Table of band gap, density and lattice parameter a for crystals of space group I-42d

Calculations with rMS-RPBEl in VASP 6.6.1 give the band gap, density and lattice parameter a of the 12 crystals of space group I-42d shown in the table.

| crystal | band gap (eV) | density (g/cm³) | a (Å) |
|---|---|---|---|
| Sn3Bi | 0.000 | 8.10 | 8.48 |
| Sn3Sb | 0.000 | 7.14 | 8.37 |
| InSn3 | 0.000 | 7.17 | 8.31 |
| GeSn3 | 0.000 | 7.05 | 8.05 |
| SiSn3 | 0.000 | 6.52 | 7.96 |
| SiSnAs2 | 0.000 | 5.10 | 6.86 |
| AgInTe2 | 0.202 | 5.78 | 6.52 |
| AlAgSe2 | 1.518 | 4.84 | 6.02 |
| CdSiAs2 | 0.863 | 4.94 | 5.94 |
| AlAgS2 | 2.302 | 3.81 | 5.75 |
| AgBS2 | 2.254 | 4.65 | 5.49 |
| LiBS2 | 2.967 | 2.25 | 5.41 |

A higher density mostly goes with a larger lattice parameter a in this table. Compare InSn3 and Sn3Sb: the density is 7.17 g/cm³ for InSn3 and 7.14 g/cm³ for Sn3Sb, so InSn3 has the higher density. Its lattice parameter a, however, is smaller: 8.31 Å against 8.37 Å.